Band gaps for a set of crystals of space group P3m1 that contain tellurium

For 10 crystals of space group P3m1 that contain tellurium, the band gaps given here were calculated with LDA, using Quantum ESPRESSO 7.5. All structures used here had first been relaxed with PBEsol. The mean atomic mass is taken from the formula of each crystal, not from the calculations. The calculations say nothing about whether all of these crystals can be made. A number of them are known only in theory.

\begin{tabular}{lrr}
\hline
crystal & band gap (eV) & mean atomic mass (u) \\
\hline
ZnHgTeSe & 0.00 & 118.1 \\
Mg6Te5Se & 1.85 & 71.9 \\
ZnCdTeSe & 0.51 & 96.1 \\
MgZnTe2 & 1.15 & 86.2 \\
HfTeO & 0.00 & 107.4 \\
NaBiTeSe & 0.75 & 109.6 \\
InAuTe2 & 0.00 & 141.7 \\
Zn2Pb2TeSe2S & 0.49 & 107.8 \\
PtTeSe & 0.00 & 133.9 \\
CdHgTeSe & 0.00 & 129.9 \\
\hline
\end{tabular}

In general, the mean atomic mass tends to be lower where the band gap is larger, though not in every case. Not every pair follows the pattern. For NaBiTeSe and HfTeO, the band gaps are 0.75 eV and 0.00 eV, so NaBiTeSe has the larger band gap, yet the mean atomic masses are 109.6 u and 107.4 u, and the mean atomic mass of NaBiTeSe is the higher one.